The following table contains calculated values of the density and formation energy for 13 crystals of three elements. The calculations were performed in MACE with MACE-MPA-0.

| crystal | density (g/cm³) | formation energy (eV/atom) |
|---|---|---|
| Al8AsP7 (R3m) | 2.5 | -0.613 |
| CdCO3 (R-3c) | 4.8 | -1.524 |
| Ga5In3As8 (Cm) | 5.2 | -0.294 |
| Li2LaSn (Heusler) | 5.3 | -0.486 |
| Zr4TiO10 (I4/mmm) | 5.7 | -3.324 |
| Ge3SnTe4 (Cmmm) | 6.2 | -0.145 |
| ScTaO4 (C2/c) | 7.1 | -3.304 |
| Sc2AlBi3 (P-6m2) | 7.4 | -0.299 |
| NiRuGe4 (R-3m) | 7.5 | -0.134 |
| TbZn2Ga (Heusler) | 8.1 | -0.295 |
| GaBiO3 (R3c) | 8.6 | -1.660 |
| Hf2BC (R-3m) | 11.8 | -0.695 |
| Pt6Si2Ge (P-62m) | 15.8 | -0.510 |

The density ranges from 2.5 g/cm³ for Al8AsP7 to 15.8 g/cm³ for Pt6Si2Ge. The density and the formation energy of these crystals do not appear to be related in any clear way. For the 3 crystals in the table that contain germanium, the mean density amounts to 9.8 g/cm³. The remaining crystals average 6.7 g/cm³.